## Calculated volume per atom and elastic constant C44 for crystals of space group R3m

The table lists volume per atom and elastic constant C44 for 10 crystals of space group R3m. All values were calculated at the PET-MAD-S 1.6 level with UPET.

<table>
<tr><th>crystal</th><th>volume per atom (Å³)</th><th>C44 (GPa)</th></tr>
<tr><td>Hg2AsF</td><td>25.002</td><td>6.6</td></tr>
<tr><td>In2AuSn2Sb</td><td>27.467</td><td>13.6</td></tr>
<tr><td>Cd2SnPb2Te5</td><td>31.658</td><td>21.2</td></tr>
<tr><td>CuGeAsTe</td><td>24.709</td><td>25.2</td></tr>
<tr><td>Ga3InSb2N2</td><td>20.479</td><td>27.7</td></tr>
<tr><td>ZrHfN2</td><td>15.015</td><td>59.0</td></tr>
<tr><td>CaScGaN2</td><td>14.052</td><td>66.4</td></tr>
<tr><td>InAlN2</td><td>12.889</td><td>68.1</td></tr>
<tr><td>ZnGeN2</td><td>11.524</td><td>78.3</td></tr>
<tr><td>NbMoSiC</td><td>13.489</td><td>105.9</td></tr>
</table>

Elastic constant C44: maximum 105.9 GPa for NbMoSiC, minimum 6.6 GPa for Hg2AsF. Crystals with a larger volume per atom tend to have a lower elastic constant C44. Cd2SnPb2Te5 departs from the tendency relative to Hg2AsF: volume per atom 31.658 Å³ against 25.002 Å³, elastic constant C44 21.2 GPa against 6.6 GPa. Its elastic constant C44 is thus higher although its volume per atom is larger.